## Exercise: comparing ionisation energy and band gap across films with (11-20) faces

Using LDA as implemented in CP2K, the ionisation energy and band gap were calculated for 10 films with (11-20) faces. The results are shown below. The structures were not relaxed with the same method: that step was done earlier with PBE.

\begin{tabular}{lrrrr}
\hline
crystal & crystal structure & film & ionisation energy (eV) & band gap (eV) \\
\hline
YAlN2(11-20) & R3m & 5.1 Å & 3.8 & 0.9 \\
Y3In2N5(11-20) & R-3m & 3.4 Å & 4.0 & 0.6 \\
Ge2Sn(11-20) & P-3m1 & 8.6 Å, H-capped & 4.4 & 0.7 \\
Al2Ga3Sb3As2(11-20) & R3m & 6.4 Å & 5.0 & 0.2 \\
InAlSb2(11-20) & P3m1 & 9.1 Å & 5.1 & 1.0 \\
SiSn(11-20) & P3m1 & 4.3 Å, H-capped & 5.1 & 1.9 \\
ZnCd2Hg2Te5(11-20) & R3m & 9.3 Å & 5.3 & 1.1 \\
Ga5As3P2(11-20) & R3m & 4.0 Å & 5.5 & 1.6 \\
Tl3ICl2(11-20) & P-6m2 & 4.6 Å & 5.7 & 2.7 \\
ScInCdO4(11-20) & R3m & 3.5 Å & 6.4 & 1.7 \\
\hline
\end{tabular}

- The ionisation energy ranges from 3.8 eV for YAlN2(11-20) up to 6.4 eV for ScInCdO4(11-20).
- As a rule, the ionisation energy and the band gap rise together here, although the rule need not hold for every pair.
- A case that runs against it is Al2Ga3Sb3As2(11-20), whose ionisation energy of 5.0 eV exceeds the 3.8 eV of YAlN2(11-20), while its band gap of 0.2 eV is smaller than the value for YAlN2(11-20), 0.9 eV.
- The trend also fails for Ga5As3P2(11-20) and SiSn(11-20): Ga5As3P2(11-20) has the higher ionisation energy of the two (5.5 eV against 5.1 eV), but its band gap is smaller, 1.6 eV compared with 1.9 eV for SiSn(11-20).